Listed here are 9 films that contain zinc together with their ionisation energy and minimum direct gap, each obtained from an LDA calculation in SIESTA. All structures used here had first been relaxed with PBEsol.

```json
[
  {"crystal": "ScZnGaO4(11-20)", "crystal structure": "R3m", "film": "8.2 Å", "ionisation energy (eV)": 6.14, "minimum direct gap (eV)": 2.7},
  {"crystal": "ZnCdO2(11-20)", "crystal structure": "P3m1", "film": "8.4 Å", "ionisation energy (eV)": 5.92, "minimum direct gap (eV)": 0.9},
  {"crystal": "ZnGeN2(100)", "crystal structure": "Pna2_1", "film": "5.4 Å", "ionisation energy (eV)": 5.84, "minimum direct gap (eV)": 1.7},
  {"crystal": "Zn3SeS2(11-20)", "crystal structure": "R3m", "film": "3.9 Å", "ionisation energy (eV)": 6.25, "minimum direct gap (eV)": 3.4},
  {"crystal": "MgZn2CdO4(11-20)", "crystal structure": "P3m1", "film": "6.6 Å", "ionisation energy (eV)": 5.81, "minimum direct gap (eV)": 1.4},
  {"crystal": "Zn3Hg2Te5(100)", "crystal structure": "I-4m2", "film": "8.8 Å", "ionisation energy (eV)": 5.13, "minimum direct gap (eV)": 1.2},
  {"crystal": "ZnCdSeS(11-20)", "crystal structure": "P3m1", "film": "4.0 Å", "ionisation energy (eV)": 6.23, "minimum direct gap (eV)": 2.8},
  {"crystal": "Mg3Zn2O5(100)", "crystal structure": "C2/m", "film": "8.7 Å", "ionisation energy (eV)": 4.25, "minimum direct gap (eV)": 0.2},
  {"crystal": "ZnSiN2(11-20)", "crystal structure": "R3m", "film": "7.6 Å", "ionisation energy (eV)": 5.70, "minimum direct gap (eV)": 1.3}
]
```

Crystals with a higher ionisation energy mostly also have a larger minimum direct gap. ZnCdO2(11-20) goes against this trend. Its ionisation energy is higher than that of MgZn2CdO4(11-20), 5.92 eV against 5.81 eV. Yet its minimum direct gap is smaller, 0.9 eV against 1.4 eV.